### Calculated ionisation energy, electron affinity and minimum direct gap for films with (110) faces that contain sulfur

The table below gives the ionisation energy, electron affinity and minimum direct gap for 11 films with (110) faces that contain sulfur. All numbers come from r2SCAN calculations run in VASP. The atomic positions and cells were relaxed with PBEsol beforehand.

| crystal | crystal structure | film | ionisation energy (eV) | electron affinity (eV) | minimum direct gap (eV) |
|---|---|---|---|---|---|
| CaSO4(110) | F-43m | 9.0 Å | 6.969 | 2.110 | 4.9 |
| Li2S(110) | antifluorite | 16.0 Å | 5.666 | 1.669 | 4.0 |
| KHS(110) | P2_1/m | 9.5 Å | 4.814 | 0.943 | 3.9 |
| ZnS(110) | zinc blende | 9.5 Å | 6.286 | 3.284 | 3.0 |
| AlAgS2(110) | I-42d | 9.9 Å | 6.263 | 3.802 | 2.6 |
| CdS(110) | zinc blende | 12.4 Å | 6.236 | 4.265 | 2.0 |
| MgCdS2(110) | P4/mmm | 15.9 Å | 5.014 | 4.223 | 1.8 |
| Sn7Se5S2(110) | C2/m | 8.1 Å | 4.876 | 4.039 | 1.1 |
| Pb2SeS(110) | P4/mmm | 9.0 Å | 4.423 | 3.502 | 0.9 |
| Pb3TeSeS(110) | I4mm | 9.3 Å | 4.456 | 3.551 | 0.9 |
| PbSnS2(110) | P4/mmm | 8.7 Å | 3.766 | 3.445 | 0.3 |

- Among these crystals, the ionisation energy is highest for CaSO4(110), with 6.969 eV. It is lowest for PbSnS2(110), with 3.766 eV.
- The ionisation energy and the minimum direct gap seem to rise together. There may be exceptions to this.
- One exception can be seen when CdS(110) is compared with KHS(110). CdS(110) has the higher ionisation energy, 6.236 eV against 4.814 eV. But its minimum direct gap is smaller, 2.0 eV against 3.9 eV.
- Another case is ZnS(110) compared with Li2S(110). Here ZnS(110) has 6.286 eV for the ionisation energy and Li2S(110) has 5.666 eV. For the minimum direct gap, the value of ZnS(110) is 3.0 eV and that of Li2S(110) is 4.0 eV. This means that ZnS(110) has the higher ionisation energy but a smaller minimum direct gap.
- A mean ionisation energy of 4.215 eV is found for the 3 crystals that contain lead. The remaining crystals give a mean of 5.766 eV.